Computed values of the formation energy, Fermi velocity and lattice parameter a are given for 18 crystals with the Heusler structure. We used PBEsol within Quantum ESPRESSO.

| crystal | formation energy (eV/atom) | mean Fermi velocity (×10⁵ m/s) | a (Å) |
|---|---|---|---|
| CrAlCo2 | -0.198 | 1.201 | 5.636 |
| TiAgPd2 | -0.370 | 3.447 | 6.254 |
| Mn2CrSi | -0.403 | 2.308 | 5.534 |
| AlNi2Ru | -0.127 | 1.486 | 5.770 |
| TiNi2Sb | -0.392 | 3.927 | 6.048 |
| V2WMo | -0.104 | 6.372 | 6.082 |
| TiNi2Cu | -0.297 | 3.323 | 5.724 |
| Ag2AuSn | -0.007 | 10.991 | 6.661 |
| Ni2OsSi | 0.083 | 2.076 | 5.716 |
| LiZn2Ni | -0.239 | 8.214 | 5.764 |
| LiAl2Pt | -0.828 | 10.040 | 6.033 |
| TiZn2Ni | -0.246 | 2.894 | 5.909 |
| Ni2CuSn | -0.161 | 6.311 | 5.894 |
| FeOs2Sn | 0.414 | 3.133 | 6.184 |
| TiZn2Pd | -0.406 | 3.147 | 6.078 |
| V2MnSi | -0.282 | 2.410 | 5.770 |
| HfGaAu2 | -0.436 | 8.005 | 6.541 |
| In2NiSn | 0.291 | 6.033 | 6.906 |

Knowing the Fermi velocity of a crystal here does not indicate its formation energy in any clear way. The Fermi velocity barely separates FeOs2Sn (3.133 ×10⁵ m/s) from TiZn2Pd (3.147 ×10⁵ m/s). The formation energy does, with 0.414 eV/atom against -0.406 eV/atom.